Values of density of states near the Fermi level and change in volume per atom in point defects in crystals that contain nitrogen

The density of states near the Fermi level and change in volume per atom of 11 point defects in crystals that contain nitrogen are given in the table. All of them were obtained from calculations with r2SCAN in the unnamed code.

```
crystal  crystal structure                                                               defect  DOS within 0.4 eV of the Fermi level (states/eV per atom)  change in volume (%)
MoN                 P6_3mc                                           Li-doped, cell of 32 atoms                                                       0.40                -0.927
Sc3InN               Pm-3m                                           Ga-doped, cell of 35 atoms                                                       0.45                -0.814
Nb5C2N3                 Cm                                           Ta-doped, cell of 30 atoms                                                       0.43                -0.045
HfN              rock salt                                                             12.5% Zr                                                       0.28                 0.488
ZrHfN2                  Pm                                                              8.33% C                                                       0.29                 0.633
NbN                WC type  P-doped, −0.5% biaxial strain in the (0001) plane, cell of 54 atoms                                                       0.10                 0.788
Zr6CN3                  R3                                            F-doped, cell of 30 atoms                                                       0.47                 0.789
TaNb5N6                 Cm                                           Bi-doped, cell of 36 atoms                                                       0.23                 2.568
VRuN                 I-4m2                                           Se-doped, cell of 30 atoms                                                       0.73                 4.850
TaWN2                 Pmm2                                           As-doped, cell of 24 atoms                                                       0.36                 5.255
Zr3HfN4               Imm2                                                             12.5% Cl                                                       0.32                 6.071
```

The change in volume per atom is largest for Zr3HfN4 with 12.5% Cl (6.071 %) and smallest for Li-doped MoN (-0.927 %). The change in volume per atom does not follow the density of states near the Fermi level in any obvious way in this set.